Computed net spin moment per atom and Debye temperature for crystals of space group I4/mmm

We calculated the net spin moment per atom and Debye temperature of 11 crystals of space group I4/mmm using PBEsol as implemented in the unnamed plane-wave code. The table below collects the values.

| crystal | net moment per atom (μB) | elastic Debye temperature (K) |
|---|---|---|
| CrN | 0.000 | 763 |
| Al3Fe2 | 0.045 | 642 |
| Al2NiPt5 | 0.061 | 354 |
| K2Na4MnCl8 | 0.333 | 246 |
| CoCu2 | 0.526 | 400 |
| Cr2Pd5Pt | 0.634 | 378 |
| Al3Fe4 | 1.069 | 491 |
| Fe2NiPd5 | 1.115 | 395 |
| MnCo5Pt2 | 1.448 | 429 |
| FeCo8 | 1.717 | 522 |
| Fe3Co5 | 1.924 | 454 |

There was no obvious pattern connecting the Debye temperature to the net spin moment per atom in this set. The largest net spin moment per atom belonged to Fe3Co5 (1.924 μB), the smallest to CrN (0.000 μB).